Using FLEUR with PBEsol, we calculated the minimum direct gaps of 8 crystals of space group P3m1 that contain sulfur. The results are tabulated here. Mean atomic mass is derived from composition, not from the calculations.

```
crystal	mean atomic mass (u)	minimum direct gap (eV)
CaZn3SeS3	51.4	1.67
CuInS2	60.6	0.41
Zn4S3O	46.7	0.74
CdZnS2	60.5	1.32
Zn3BeSeS3	47.5	1.95
Zn2CdTeS2	72.5	0.22
Mg3SeS2	36.0	2.73
Zn5HgS6	60.0	0.92
```

Where the mean atomic mass is higher, the minimum direct gap is usually smaller. For CaZn3SeS3 and Zn4S3O, the trend is reversed: 51.4 u against 46.7 u in mean atomic mass, but 1.67 eV against 0.74 eV in minimum direct gap, so the minimum direct gap of CaZn3SeS3 is larger. For Zn4S3O and Zn3BeSeS3, the mean atomic masses almost coincide at 46.7 u and 47.5 u, while the minimum direct gaps are 0.74 eV and 1.95 eV.